### Young's modulus, mean nearest-neighbour distance and Debye temperature of crystals of space group Cm that contain tin

For 20 crystals of space group Cm that contain tin, the Young's modulus, mean nearest-neighbour distance and Debye temperature were calculated with PET-OMAD-S in UPET 0.3.1, and the results are collected below.

```
crystal	Young's modulus (GPa)	mean nearest-neighbour distance (Å)	elastic Debye temperature (K)
Si4SnC5	345	1.906	850
SiGe3Sn2N8	347	1.947	691
SiGe4SnC6	309	1.957	674
Ge5SnC6	299	1.983	638
Si5SnC2	154	2.038	535
Si4GeSnPbC5	199	2.003	511
Si9GeSnC	123	2.234	475
Si4Ge4SnC	115	2.226	388
Si4Ge5Sn2C	104	2.270	352
Si3Ge5Sn2	86	2.447	306
Si5GeSnPb	81	2.450	298
Si4GeSn2PbC4	75	2.061	297
Ge11Sn	89	2.466	296
Ge9Sn	87	2.472	291
TiSn3Se4S4	56	2.538	246
Ge3Sn2Te4Se	55	2.821	204
Ga2CdSnSb4	53	2.685	201
In2CdSnSb4	52	2.801	191
Tl2CdSnSb4	44	2.817	162
Au2HgSnSe3S	30	2.447	134
```

The highest Debye temperature belongs to Si4SnC5 (850 K) and the lowest to Au2HgSnSe3S (134 K). Crystals with a higher Young's modulus tend to have a higher Debye temperature as well.

One exception is Ge11Sn, which has a higher Young's modulus than Si3Ge5Sn2 (89 GPa against 86 GPa) but a lower Debye temperature (296 K against 306 K). The 9 crystals that contain carbon have a mean Debye temperature of 524 K, against 275 K for the others.